### Films with (100) faces and their ionisation energy and minimum direct gap

I ran 15 films with (100) faces through Quantum ESPRESSO at the PBE level. The table gives their ionisation energy and minimum direct gap.

| crystal | crystal structure | film | ionisation energy (eV) | minimum direct gap (eV) |
|---|---|---|---|---|
| BaBrCl(100) | P4/nmm | 7.4 Å | 7.09 | 4.77 |
| MgTa2O6(100) | P4_2/mnm | 7.2 Å | 8.00 | 3.25 |
| AlGaWO6(100) | P-42_1m | 6.9 Å | 7.72 | 2.02 |
| Ga2AsP(100) | Pmn2_1 | 7.9 Å | 5.35 | 1.76 |
| Al4N3F3(100) | C2 | 12.3 Å | 4.74 | 1.59 |
| GaInP2(100) | Pmn2_1 | 6.1 Å | 5.53 | 1.52 |
| Cd2HgTe2Se(100) | I-4m2 | 4.6 Å | 5.26 | 1.47 |
| Zr3S2O4(100) | – | 7 Å, S at the surface | 6.62 | 1.40 |
| Cd3TeSeS(100) | Imm2 | 6.6 Å | 5.37 | 1.20 |
| KMgAs(100) | P4/nmm | 4.6 Å | 2.72 | 1.06 |
| Si2GeC(100) | Pmn2_1 | 6.9 Å | 4.81 | 0.76 |
| Sc5AlN6(100) | C2/m | 6.7 Å | 3.28 | 0.49 |
| BaCdSbF(100) | P4/nmm | 7.0 Å | 3.22 | 0.48 |
| Sr2ZnCdP2F2(100) | – | 8 Å, Cd at the surface | 3.52 | 0.47 |
| Ga6AsP5(100) | C2 | 5.9 Å | 5.28 | 0.41 |

- Ga6AsP5(100) has the smallest minimum direct gap here, 0.41 eV. At the other end is BaBrCl(100), with 4.77 eV.
- Minimum direct gap and ionisation energy tend to go together. Where the minimum direct gap is larger, the ionisation energy is usually higher too.
- The trend breaks for KMgAs(100) and Ga6AsP5(100). Their minimum direct gaps are 1.06 eV and 0.41 eV, their ionisation energies 2.72 eV and 5.28 eV. So KMgAs(100) has the larger minimum direct gap but a lower ionisation energy.